**Worked example: Debye temperature and minimum direct gap of crystals that contain gallium**

This exercise uses 7 crystals that contain gallium. Their Debye temperature and minimum direct gap come from calculations with PBE in the unnamed plane-wave code.

| crystal | structure | elastic Debye temperature (K) | minimum direct gap (eV) |
|---|---|---|---|
| GaAlSb2 | Cm | 262.12 | 0.3 |
| ZnGaTlO4 | R3m | 351.86 | 0.4 |
| Al3GaIn2P6 | P3m1 | 398.18 | 1.1 |
| GaAlP2 | Pmn2_1 | 472.61 | 1.6 |
| Ga2S3 | Cc | 296.52 | 1.7 |
| ScGaIn2O6 | P-6m2 | 476.96 | 1.8 |
| ScAl2GaO6 | R3 | 732.66 | 4.6 |

- Crystals with a higher Debye temperature mostly have a larger minimum direct gap as well.
- The trend has exceptions. One is Al3GaIn2P6. Its Debye temperature is 398.18 K, above the 296.52 K of Ga2S3. But its minimum direct gap, 1.1 eV, is smaller than the 1.7 eV of Ga2S3.
- The minimum direct gap ranges from 0.3 eV for GaAlSb2 to 4.6 eV for ScAl2GaO6.